The table lists the shear modulus and electronic permittivity of 12 crystals that contain scandium. The values were calculated with PBE in VASP 6.6.1.

```
crystal	shear modulus (GPa)	electronic relative permittivity
Sc2InN3 (P-3m1)	114.47	9.6
Sc2AlGaN4 (Cm)	122.80	8.8
ScAl2InN4 (R-3m)	135.22	7.7
YScAlInN4 (Cm)	44.29	6.5
ScGa2N3 (P6_3mc)	68.18	6.4
ScInCu2O4 (P2/m)	38.55	5.6
ScAl5N6 (R3)	96.73	5.0
ScAlO3 (R3c)	97.78	4.2
ScInSi2O7 (C2)	65.77	3.5
Rb2KScH6 (Fm-3m)	12.51	3.0
BaScAlB2O7 (R3)	21.85	2.6
NaLiSc2F8 (P2/m)	17.12	2.4
```

- Sc2InN3 has the highest electronic permittivity in the table (9.6). The lowest belongs to NaLiSc2F8 (2.4).
- The electronic permittivity and the shear modulus tend to rise together. A higher electronic permittivity usually goes with a higher shear modulus.
- YScAlInN4 goes against this tendency when set beside ScAlO3. Its electronic permittivity is higher (6.5 against 4.2). Its shear modulus is lower (44.29 GPa against 97.78 GPa).
- Sc2InN3 is another exception. Its electronic permittivity of 9.6 is higher than that of ScAl2InN4 (7.7), yet its shear modulus of 114.47 GPa is lower than the 135.22 GPa of ScAl2InN4.
- The mean electronic permittivity is 7.3 for the 6 crystals that contain nitrogen. It is 3.5 for the rest.